# Calculated distance to the site's neighbours and change in volume per atom of point defects in crystals that contain carbon

Listed here are 11 point defects in crystals that contain carbon together with their distance to the site's neighbours and change in volume per atom. The calculations used PET-OMat-S as implemented in UPET.

\begin{tabular}{lrrrr}
\hline
crystal & crystal structure & defect & mean distance to neighbours (Å) & change in volume (\%) \\
\hline
Nb2CN & P-6m2 & 25\% Sb & 2.717 & 13.69 \\
WMoC2 & Pmm2 & 25\% P & 2.333 & 10.25 \\
HfTa4Nb2C7 & R3m & 14.3\% P & 2.632 & 6.37 \\
TiMoC2 & R-3m & Cl-doped, cell of 28 atoms & 2.475 & 4.08 \\
HfSiC2 & P3m1 & Sb-doped, cell of 32 atoms & 2.170 & 2.58 \\
TaSiC2 & P3m1 & Sb-doped, cell of 36 atoms & 2.144 & 2.07 \\
TiWC & P3m1 & Hf-doped, cell of 27 atoms & 2.190 & 1.41 \\
Hf2NbCN2 & Pmm2 & 25\% O & 2.371 & 0.94 \\
Si5C & I-4m2 & N-doped, cell of 30 atoms & 2.075 & -0.11 \\
Ta2NbC3 & P-3m1 & Mo-doped, cell of 24 atoms & 2.241 & -0.56 \\
SiC7 & P-42m & H-doped, +0.8\% biaxial strain in the (001) plane, cell of 32 atoms & 1.755 & -1.11 \\
\hline
\end{tabular}

The largest change in volume per atom in the table belongs to Nb2CN with 25% Sb, at 13.69 %, and the smallest to H-doped SiC7, at -1.11 %. On the whole, distance to the site's neighbours follows change in volume per atom: where the change in volume per atom is larger, the distance to the site's neighbours tends to be larger. The trend does not hold for Sb-doped HfSiC2 and Hf2NbCN2 with 25% O. Although the change in volume per atom of Sb-doped HfSiC2 is larger (2.58 % versus 0.94 %), its distance to the site's neighbours is smaller (2.170 Å versus 2.371 Å). The mean change in volume per atom is 0.86 % among the 4 crystals that contain silicon and 5.17 % among the others.